I ran revPBE+D3(BJ) calculations in GPAW for 7 crystals of two elements, and the table collects the resulting minimum direct gaps. For the structures themselves, a relaxation with PBEsol was done first, and these calculations start from it. The average atomic mass is just a consequence of the composition, so it is not an output of the calculations.

\begin{tabular}{lrrr}
\hline
crystal & structure & mean atomic mass (u) & minimum direct gap (eV) \\
\hline
BP & wurtzite & 20.9 & 2.816 \\
BaS2 & C2/c & 67.2 & 1.620 \\
BAs & wurtzite & 42.9 & 2.289 \\
Ge3N4 & P6\_3/m & 39.1 & 2.166 \\
BN & wurtzite & 12.4 & 8.390 \\
GaSb & wurtzite & 95.7 & 0.177 \\
ZnP4 & P4\_12\_12 & 37.9 & 0.884 \\
\hline
\end{tabular}

If you compare mean atomic masses and minimum direct gaps, the crystals with the higher mean atomic masses mostly have the smaller minimum direct gaps. An example that does not fit is BAs against ZnP4: 42.9 u against 37.9 u in mean atomic mass, but 2.289 eV against 0.884 eV in minimum direct gap, so the minimum direct gap of BAs is larger.